The table lists ionisation energy and band gap for 11 films with (11-20) faces, calculated at the PBE0@PBE level with GPAW. Geometries come from an earlier relaxation with PBEsol.

```
crystal         crystal structure                    film  ionisation energy (eV)  band gap (eV)
YAlN2(11-20)                 P3m1                   8.6 Å                   5.017          3.541
NaSbTe2(11-20)               R-3m                   8.7 Å                   5.205          1.990
Ga2AsP(11-20)                P3m1                   5.9 Å                   6.203          2.222
Si(11-20)                P6_3/mmc         3.8 Å, H-capped                   6.435          4.538
CsKBr2(11-20)                   –  7 Å, Cs at the surface                   6.717          5.697
Zn2PI(11-20)                 P3m1                   4.0 Å                   6.815          4.438
GaAlN2(11-20)                 R3m                   6.3 Å                   7.050          3.981
RbKCl2(11-20)                R-3m                  11.3 Å                   7.143          6.316
LiNbO3(11-20)                 R3c                   5.1 Å                   7.894          6.219
LiTaO3(11-20)                 R3c                   5.1 Å                   7.906          6.436
BaCaF4(11-20)                R-3m                  10.3 Å                   8.513          8.079
```

Where the band gap is larger, the ionisation energy is usually higher too. Compared with GaAlN2(11-20), Si(11-20) has a larger band gap, 4.538 eV against 3.981 eV, but a lower ionisation energy, 6.435 eV against 7.050 eV.